For 9 films with (10-10) faces we computed the band gap and electron affinity with LDA in VASP 6.6.1, and the results are collected in the table. The crystal structures were relaxed beforehand with PBEsol, a different method from the one used for these values.

| crystal | crystal structure | film | band gap (eV) | electron affinity (eV) |
|---|---|---|---|---|
| PbSnS2(10-10) | R-3m | 8.3 Å | 0.359 | 4.417 |
| Sn3Te2Se(10-10) | P-3m1 | 7.6 Å | 0.376 | 4.654 |
| InN(10-10) | wurtzite | 6.1 Å | 0.611 | 4.903 |
| HgSe(10-10) | P3_121 | 13.5 Å | 0.841 | 4.999 |
| BP(10-10) | wurtzite | 5.5 Å | 0.857 | 4.762 |
| CdTe(10-10) | wurtzite | 11.9 Å | 1.165 | 4.272 |
| ZnSe(10-10) | wurtzite | 13.8 Å | 1.508 | 4.334 |
| AlN(10-10) | wurtzite | 16.2 Å | 2.770 | 3.179 |
| MgO(10-10) | wurtzite | 14.3 Å | 2.849 | 2.892 |

- Among these crystals, MgO(10-10) has the smallest electron affinity, 2.892 eV, while HgSe(10-10) has the largest electron affinity, 4.999 eV.
- A smaller electron affinity is usually found in the crystals with a larger band gap, although not in every case.
- An example that breaks the trend is HgSe(10-10), which has a larger band gap than PbSnS2(10-10) (0.841 eV and 0.359 eV) but an electron affinity that is larger (4.999 eV and 4.417 eV).